My calculations with LDA in SIESTA gave the ionisation energy and effective hole mass of the 7 single layers shown in the table.

| crystal | ionisation energy (eV) | hole mass (mₑ) |
|---|---|---|
| HfSnO3 | 5.5 | 1.4 |
| ZrHf2S6 | 6.4 | 0.2 |
| BiSbTe3 | 5.3 | 0.5 |
| WMoSe4 | 5.6 | 0.6 |
| TiSn2S6 | 6.4 | 0.3 |
| PtSnSe2S2 | 6.1 | 0.5 |
| WMoS4 | 6.0 | 0.5 |

Of all the crystals in the table, HfSnO3 has the largest effective hole mass (1.4 mₑ) and ZrHf2S6 the smallest (0.2 mₑ). The ionisation energy and the effective hole mass mostly move in opposite directions: when the ionisation energy is higher, the effective hole mass is usually smaller.

For WMoSe4 and BiSbTe3, the relation is reversed. The ionisation energy of WMoSe4 is higher (5.6 eV against 5.3 eV), but its effective hole mass is larger (0.6 mₑ against 0.5 mₑ). The mean effective hole mass is 0.4 mₑ among the 4 crystals that contain sulfur and 0.8 mₑ among those that do not.